## Results for fluorine-doped crystals that contain nitrogen: distance to the site's neighbours and maximum gap near the Fermi level

Calculations with PBEsol in the unnamed plane-wave code gave the distance to the site's neighbours and maximum gap near the Fermi level of 7 fluorine-doped crystals that contain nitrogen. These values are collected in the table.

| crystal | crystal structure | defect | mean distance to neighbours (Å) | max. gap near the Fermi level (eV) |
|---|---|---|---|---|
| BN | wurtzite | F-doped, cell of 72 atoms | 1.831 | 3.16 |
| MgSiN2 | Pna2_1 | F-doped, cell of 32 atoms | 1.904 | 2.68 |
| CuPN2 | I-42d | F-doped, cell of 32 atoms | 1.931 | 1.32 |
| GeN2 | Pa-3 | F-doped, cell of 24 atoms | 2.028 | 1.99 |
| ZnGeN2 | Pna2_1 | F-doped, cell of 32 atoms | 2.212 | 1.93 |
| GaN | zinc blende | F-doped, cell of 32 atoms | 2.229 | 0.98 |
| Hf3N4 | I-43d | F-doped, cell of 28 atoms | 2.507 | 1.17 |

Where the maximum gap near the Fermi level is larger, the distance to the site's neighbours is mostly smaller. F-doped GeN2 and F-doped CuPN2 break the tendency. With 1.99 eV, the maximum gap near the Fermi level of F-doped GeN2 is larger than the 1.32 eV of F-doped CuPN2. Its distance to the site's neighbours, 2.028 Å, is larger than the 1.931 Å of F-doped CuPN2. The maximum gap near the Fermi level ranges from 0.98 eV for F-doped GaN to 3.16 eV for F-doped BN.